Palladium-doped crystals: calculated change in volume per atom, distance to the site's neighbours and substitution energy

Listed below are 13 palladium-doped crystals together with their change in volume per atom, distance to the site's neighbours and substitution energy, as calculated with HSE06 in the unnamed code.

\begin{tabular}{lrrrrr}
\hline
crystal & crystal structure & defect & change in volume (\%) & mean distance to neighbours (Å) & substitution energy (eV) \\
\hline
SiO2 & P4\_12\_12 & Pd-doped, cell of 24 atoms & 2.4 & 1.89 & 11.09 \\
IrO2 & P4\_2/mnm & Pd-doped, cell of 24 atoms & 0.0 & 1.98 & 1.70 \\
RuO2 & P4\_2/mnm & Pd-doped, cell of 24 atoms & 0.3 & 1.99 & 2.12 \\
NbN & WC type & Pd-doped, cell of 36 atoms & 0.2 & 2.38 & 4.50 \\
SrNi2Ge & P6\_3/mmc & Pd-doped, cell of 32 atoms & 1.1 & 2.54 & -0.61 \\
CuRh2Si & Heusler & Pd-doped, cell of 32 atoms & 0.4 & 2.55 & 0.17 \\
Ni2Ge & P6\_3/mmc & Pd-doped, cell of 36 atoms & 1.5 & 2.60 & 0.09 \\
Pt5Rh & P4/mmm & Pd-doped, cell of 54 atoms & -0.1 & 2.75 & 0.06 \\
TiPt3 & P6\_3/mmc & Pd-doped, cell of 32 atoms & -0.1 & 2.76 & 0.17 \\
VPt3 & I4/mmm & Pd-doped, cell of 32 atoms & -0.2 & 2.76 & 0.17 \\
AuSn & NiAs type & Pd-doped, cell of 32 atoms & -0.8 & 2.79 & -1.03 \\
AgPt3 & Cu3Au type & Pd-doped, cell of 32 atoms & 0.0 & 2.80 & -0.11 \\
Ti & hcp & Pd-doped, cell of 36 atoms & -0.6 & 2.89 & -0.74 \\
\hline
\end{tabular}

On the whole, the distance to the site's neighbours is smaller in crystals whose substitution energy is higher, although not in every case. The tendency breaks down for Pd-doped TiPt3 and Pd-doped SrNi2Ge: Pd-doped TiPt3 has the higher substitution energy of the two (0.17 eV against -0.61 eV), yet its distance to the site's neighbours (2.76 Å) is larger than that of Pd-doped SrNi2Ge (2.54 Å). In this set, no crystal exceeds Pd-doped SiO2 in substitution energy (11.09 eV), and none falls below Pd-doped AuSn (-1.03 eV). Averaged over the 3 crystals that contain oxygen, the substitution energy is 4.97 eV, compared with 0.27 eV for the remaining ones.

We treat the defects as neutral, and take the pure elements as the source and sink of the exchanged atoms.